**Table of densities of states near the Fermi level for crystals that contain aluminium**

We look at 9 crystals that contain aluminium in this table. The densities of states near the Fermi level were calculated with rSCAN, using VASP. The crystal structures were relaxed beforehand with a different method, PBEsol. The mean atomic mass is not a calculated result. It follows from the formula.

```
crystal     structure  DOS within 0.2 eV of the Fermi level (states/eV per atom)  mean atomic mass (u)
Al3NiRu3           Cm                                                      0.636                  63.3
AlCoCu4Ag2       Pmm2                                                      0.483                  69.5
AlRuBi2O6         R-3                                                      0.402                  64.2
Sc2AlBi3        P-6m2                                                      0.295                 124.0
AlAg            P-3m1                                                      0.269                  67.4
AlCu3            Pmm2                                                      0.266                  54.4
Al3NiRhRu        P4mm                                                      0.248                  57.3
Al2GaNi2         P3m1                                                      0.248                  48.2
Al3NiCu3           Cm                                                      0.228                  47.2
```

The highest density of states near the Fermi level belongs to Al3NiRu3 (0.636 states/eV per atom). The lowest density of states near the Fermi level belongs to Al3NiCu3 (0.228 states/eV per atom). Crystals with a higher mean atomic mass tend to have a higher density of states near the Fermi level as well. Take Sc2AlBi3 and Al3NiRu3. The mean atomic mass of Sc2AlBi3 is higher, 124.0 u against 63.3 u. But its density of states near the Fermi level is lower, 0.295 states/eV per atom against 0.636 states/eV per atom. Al3NiRu3 (63.3 u) and AlRuBi2O6 (64.2 u) are nearly level in the mean atomic mass. In the density of states near the Fermi level they are clearly apart, at 0.636 states/eV per atom and 0.402 states/eV per atom.